Calculations with PET-MAD-S 1.6 in UPET 0.3.1 provide the density, Young's modulus, Poisson's ratio and mean nearest-neighbour distance of the 18 crystals of space group Imm2 that contain sulfur compiled below.

| crystal | density (g/cm³) | Young's modulus (GPa) | Poisson's ratio | mean nearest-neighbour distance (Å) |
|---|---|---|---|---|
| ZnHg2TeS2 | 6.8 | 46.31 | 0.3526 | 2.47 |
| Be4HgSe4S | 5.2 | 106.47 | 0.2574 | 2.26 |
| MgBe4Se4S | 3.7 | 108.81 | 0.2494 | 2.25 |
| Zn5SeS4 | 4.4 | 86.86 | 0.2993 | 2.34 |
| CdHg4Se4S | 7.3 | 35.88 | 0.3753 | 2.63 |
| Mg3Se2S | 2.9 | 49.51 | 0.3363 | 2.50 |
| V2SeS | 6.1 | 201.95 | 0.2707 | 2.42 |
| BeCd2SeS2 | 4.7 | 67.77 | 0.3266 | 2.28 |
| Cu2SiSeS2 | 4.5 | 84.81 | 0.3139 | 2.21 |
| PtReTe2S2 | 8.1 | 39.46 | 0.3517 | 2.47 |
| Cu2GeSe2S | 5.3 | 72.06 | 0.3255 | 2.31 |
| Mg4CdSe4S | 3.6 | 47.43 | 0.3405 | 2.54 |
| Zn2BeS3 | 3.7 | 111.71 | 0.2694 | 2.19 |
| Sc4Cu4Se7S | 4.5 | 33.59 | 0.4106 | 2.43 |
| TiTaS2 | 8.1 | 226.73 | 0.2587 | 2.49 |
| Cd4HgTe4S | 6.0 | 34.97 | 0.3540 | 2.73 |
| Zn2BeSeS2 | 4.2 | 105.96 | 0.2644 | 2.21 |
| Hf2SeS | 10.7 | 203.07 | 0.2495 | 2.64 |

The lowest Young's modulus in the table is that of Sc4Cu4Se7S (33.59 GPa), and the highest Young's modulus is that of TiTaS2 (226.73 GPa). In most cases, the Poisson's ratio is lower where the Young's modulus is higher. The tendency does not hold for V2SeS relative to Be4HgSe4S: with 201.95 GPa against 106.47 GPa, V2SeS has the higher Young's modulus, but its Poisson's ratio of 0.2707 is higher than that of Be4HgSe4S, 0.2574. Averaged over the 3 crystals that contain tellurium, the Young's modulus is 40.25 GPa. For the remaining crystals, the mean is 102.84 GPa.